Calculated band gaps of crystals that contain gallium

For 12 crystals that contain gallium, the band gaps below were calculated with optB88-vdW in SIESTA. Before these calculations, the crystal structures were relaxed with PBE. The mean atomic mass is not a calculated result. It follows from the formula.

```
crystal,structure,band gap (eV),mean atomic mass (u)
YGa2Pt2,I4/mmm,0.000,123.70
GaIn3Sb4,R3m,0.000,112.65
BaGa2As2,P2_1/c,1.193,85.32
YGa2,P6/mmm,0.000,76.12
Cr2GaCo,Heusler,0.000,58.16
AlGa2P3,C222_1,1.701,43.23
AlGa2P3,C222,1.629,43.23
Ga3InO6,R3,1.730,42.00
Al2GaP3,Cc,1.699,36.10
Al2GaP3,Imm2,1.695,36.10
ScAlGaInO6,R3,2.864,35.25
Sc2AlGaO6,Cm,2.749,28.26
```

Where the band gap is larger, the mean atomic mass tends to be lower. BaGa2As2 breaks this tendency: its band gap is larger than that of Cr2GaCo (1.193 eV against 0.000 eV), yet its mean atomic mass is higher (85.32 u against 58.16 u).